Calculated values of the shear modulus and volume per atom are reported for 7 crystals that contain tellurium. GPAW 26.7.0 was used throughout, with r2SCAN as the method.

| crystal | shear modulus (GPa) | volume per atom (Å³) |
|---|---|---|
| CaTe (zinc blende) | 4.08 | 44.452 |
| Cd2HgTe2Se (I-4m2) | 14.40 | 33.020 |
| NbAg3Te3Se (R3m) | 11.25 | 32.144 |
| Ga2TeSeS (Cc) | 20.55 | 27.533 |
| Zn2HgTe2S (P3m1) | 19.30 | 27.496 |
| Li2Ga2TeSe3 (C2) | 18.00 | 24.964 |
| Li2Te (antifluorite) | 19.59 | 23.195 |

In most cases, the volume per atom is smaller where the shear modulus is higher. Contrary to this tendency, Ga2TeSeS has a higher shear modulus than Li2Ga2TeSe3 (20.55 GPa against 18.00 GPa), while its volume per atom is larger (27.533 Å³ against 24.964 Å³). Among the crystals considered, CaTe has the largest volume per atom, at 44.452 Å³, while the smallest volume per atom, 23.195 Å³, is obtained for Li2Te. The synthesizability of these crystals cannot be inferred from calculations of this kind, and a number of them exist only on paper.